This table covers 7 crystals of space group Pmmm. It shows volume per atom and formation energy. These were computed with r2SCAN+rVV10, using the unnamed code. Note on the mass column: it is taken from the formula, not from the calculations.

```
crystal     mean atomic mass (u)  volume per atom (Å³)  formation energy (eV/atom)
Sc3AlN4                    27.23                 10.62                     -1.9875
ZrHfSi2O8                  37.82                 10.41                     -3.0340
ZrHfGe2O8                  45.25                 11.09                     -2.6987
ZrHfSn2O8                  52.93                 12.35                     -2.8563
Co2IrRuSi8                 52.99                 13.62                     -0.4053
NiCuAgSn                   87.20                 14.74                      0.0532
Sn3Pb3Te5S                137.32                 31.73                     -0.3850
```

The formation energy ranges from -3.0340 eV/atom for ZrHfSi2O8 to 0.0532 eV/atom for NiCuAgSn. There is a tendency here. A larger volume per atom mostly means a higher formation energy.

The tendency does not hold for ZrHfSn2O8 and Sc3AlN4. The volume per atom is 12.35 Å³ for ZrHfSn2O8 and 10.62 Å³ for Sc3AlN4. The formation energy is -2.8563 eV/atom for ZrHfSn2O8 and -1.9875 eV/atom for Sc3AlN4, so lower for ZrHfSn2O8. The mean formation energy is -2.8630 eV/atom for the 3 crystals that contain oxygen, and -0.6812 eV/atom for the others. Going down a group gives this series: ZrHfSi2O8 -3.0340 eV/atom, ZrHfGe2O8 -2.6987 eV/atom, ZrHfSn2O8 -2.8563 eV/atom. The formation energy shows no steady trend. Calculations of this kind leave one question open: can all these crystals be made? Some exist only on paper.